**Computed ionisation energy, electron affinity and minimum direct gap of films that contain sulfur**

For each of 11 films that contain sulfur, the table gives the ionisation energy, electron affinity and minimum direct gap as calculated with rev-vdW-DF2 in CP2K. The crystal structures used here had been relaxed beforehand with PBE.

```
crystal          crystal structure                    film  ionisation energy (eV)  electron affinity (eV)  minimum direct gap (eV)
ZrHfSO3(010)                     –  10 Å, S at the surface                    7.24                     4.9                     2.38
Zn3Cd2S5(11-20)                R3m                   6.0 Å                    6.26                     4.2                     2.06
ZnHgS2(11-20)                 P3m1                   4.0 Å                    6.25                     4.1                     2.11
AgGaS2(110)                  I-42d                   8.2 Å                    6.15                     4.6                     1.59
Na3AsS4(001)               P-42_1c                  10.8 Å                    6.10                     4.4                     1.72
ScInS3(10-10)             P6_3/mmc                  10.8 Å                    5.95                     5.1                     0.86
TaAgS3(110)                   Cmcm                   6.6 Å                    5.54                     5.1                     0.54
Ge3TeSeS(010)                   Cm                   4.0 Å                    5.19                     4.3                     1.16
Cd3TeS2(11-20)               P-3m1                   8.0 Å                    5.16                     4.9                     0.29
ReMoTe2S2(110)                Imm2                  10.2 Å                    4.73                     4.5                     0.32
TlBiSeS(100)                  C2/m                  22.6 Å                    4.35                     3.7                     0.63
```

Of the crystals in the table, ZrHfSO3(010) has the largest minimum direct gap, at 2.38 eV, and Cd3TeS2(11-20) has the smallest minimum direct gap, at 0.29 eV. Crystals with a larger minimum direct gap mostly have a higher ionisation energy as well. The tendency does not hold for TlBiSeS(100) and Cd3TeS2(11-20). With 0.63 eV against 0.29 eV, TlBiSeS(100) has the larger minimum direct gap, but its ionisation energy, 4.35 eV, is lower than that of Cd3TeS2(11-20), 5.16 eV.